### Calculated values of bulk modulus and density across crystals that contain barium

The table lists the bulk modulus and density of 14 crystals that contain barium. We calculate all values with PBE in the unnamed code.

```
crystal     structure  bulk modulus (GPa)  density (g/cm³)
BaSnSeO2       P4/mmm                75.6            6.095
Ba2TiPbO6       Fm-3m               130.6            7.153
BaSr        CsCl type                10.0            3.169
BaS2             C2/c                34.6            3.722
Ba2SiN2Cl2       C2/m                31.6            3.555
Ba3ZrNb2O9      P-3m1               162.0            6.427
Ba3V2O7        I4/mmm               111.4            6.180
Ba2ZrNbO6       Fm-3m               158.8            6.338
BaZrAg2Te4       Cmm2                18.3            5.569
Ba4NbSbS8        C2/m                48.7            4.302
BaNb2O6         P-31m                86.7            4.859
BaAu2PbO4        C2/m                59.7            8.236
BaHfAl2O6      P4/mmm               185.4            7.234
BaSrHf2O6        Cmmm               149.7            7.755
```

Of all entries, BaAu2PbO4 shows the highest density, at 8.236 g/cm³, while BaSr shows the lowest density, at 3.169 g/cm³. The bulk modulus and the density follow a common trend: where the bulk modulus is higher, the density is usually higher too.

One exception is Ba2ZrNbO6: its bulk modulus is higher than that of BaAu2PbO4 (158.8 GPa against 59.7 GPa), yet its density is lower (6.338 g/cm³ against 8.236 g/cm³). We split the table into the 9 crystals that contain oxygen and the others. Their mean density is 6.697 g/cm³ and 4.063 g/cm³, respectively.